Table of minimum direct gaps for crystals of space group I-4m2

For 10 crystals of space group I-4m2, the minimum direct gaps below were calculated with HSE06 in VASP. Before these calculations, each structure was relaxed with r2SCAN. The column for mean atomic mass is derived from the formula alone.

```
crystal	mean atomic mass (u)	minimum direct gap (eV)
Zn3TeS2	64.6	2.2
Ga2InSb2As	95.5	0.4
LiLaNb2O7	40.3	3.3
AlGa2P3	43.2	2.5
TiSnO4	38.4	4.3
Al2BAsP2	33.6	1.6
AlIn2Sb2P	88.5	0.9
ZrTiO4	33.8	4.1
Al2Ga3N5	33.3	3.9
SiGe9	68.2	1.0
```

- TiSnO4 has the largest minimum direct gap in the table (4.3 eV), and Ga2InSb2As has the smallest (0.4 eV).
- The mean atomic mass tends to be lower where the minimum direct gap is larger.
- One exception: LiLaNb2O7 has a larger minimum direct gap than Al2BAsP2 (3.3 eV against 1.6 eV), while its mean atomic mass is higher (40.3 u against 33.6 u).
- Mean minimum direct gap: 3.9 eV for the 3 crystals that contain oxygen, 1.8 eV for the rest.